## Fermi velocity and density of states near the Fermi level for a set of crystals of three elements

Given below are Fermi velocity and density of states near the Fermi level of 6 crystals of three elements, as calculated with rSCAN using VASP 6.6.1. Prior to these calculations, all structures had been relaxed with r2SCAN.

| crystal | structure | mean Fermi velocity (×10⁵ m/s) | DOS within 0.2 eV of the Fermi level (states/eV per atom) |
|---|---|---|---|
| ZrNbNi2 | Pm | 1.96 | 1.012 |
| TiCo2Ir | P4/mmm | 3.22 | 0.962 |
| ZrNbPt2 | Amm2 | 3.96 | 0.542 |
| Ac2ZnSn | Heusler | 4.00 | 0.790 |
| VMoN2 | P-3m1 | 4.91 | 0.479 |
| TaNbW2 | Pmmm | 6.60 | 0.717 |

ZrNbNi2 has the highest density of states near the Fermi level in the table, at 1.012 states/eV per atom. VMoN2 has the lowest, at 0.479 states/eV per atom. A higher Fermi velocity mostly goes with a lower density of states near the Fermi level here.

Compare Ac2ZnSn (Fermi velocity 4.00 ×10⁵ m/s, density of states near the Fermi level 0.790 states/eV per atom) with ZrNbPt2 (Fermi velocity 3.96 ×10⁵ m/s, density of states near the Fermi level 0.542 states/eV per atom). Ac2ZnSn has the higher Fermi velocity, yet the higher density of states near the Fermi level. ZrNbPt2 and Ac2ZnSn have nearly the same Fermi velocity (3.96 ×10⁵ m/s and 4.00 ×10⁵ m/s), but their density of states near the Fermi level differs clearly: 0.542 states/eV per atom against 0.790 states/eV per atom.